Each of the 17 crystals of three elements in the table has been treated with optB88-vdW in CP2K 2026.2, and the maximum zone-centre phonon frequency without LO shift, minimum direct gap and volume per atom given there are the results of these calculations.

```
crystal    structure  max. phonon at Γ, no LO shift (cm⁻¹)  minimum direct gap (eV)  volume per atom (Å³)
Ge2Bi2Te5         Cm                                   158                    0.311                  34.8
BiSbBr6           R3                                   173                    2.349                  35.4
InTlTe2       I4/mcm                                   174                    0.694                  34.6
Hf4TeSe7          Cm                                   213                    0.348                  26.6
AuBiCl4         C2/m                                   228                    0.946                  28.9
HfSnSe4        P-3m1                                   245                    0.974                  26.5
Sn3Se5S         P3m1                                   285                    0.491                  26.8
GaInS2        P6_3mc                                   314                    0.697                  24.7
InTlS2        I4/mcm                                   318                    0.908                  26.5
Li3NbS4        P-43m                                   482                    2.982                  26.9
Sr2TiO4       I4/mmm                                   549                    2.154                  13.9
RbNbO3          Amm2                                   625                    3.041                  13.9
HfSiC2           R3m                                   766                    1.319                  13.1
SiGeO4          Cmmm                                   854                    2.603                   8.9
GaBN2           P3m1                                  1028                    3.117                   8.9
B2PN            Cmm2                                  1219                    1.453                  13.0
Hf2CN4         P-3m1                                  2028                    2.841                  12.3
```

Of the crystals listed, Hf2CN4 has the highest maximum zone-centre phonon frequency without LO shift, at 2028 cm⁻¹, and Ge2Bi2Te5 the lowest, at 158 cm⁻¹. The table shows a general tendency for the maximum zone-centre phonon frequency without LO shift to decrease with increasing volume per atom, even if individual crystals depart from it. A comparison of Li3NbS4 with HfSnSe4 runs the other way. With 26.9 Å³ against 26.5 Å³, the volume per atom of Li3NbS4 is larger, while its maximum zone-centre phonon frequency without LO shift, 482 cm⁻¹ against 245 cm⁻¹, is higher. Averaged over the 3 crystals that contain nitrogen, the maximum zone-centre phonon frequency without LO shift is 1425 cm⁻¹, whereas the others average 385 cm⁻¹.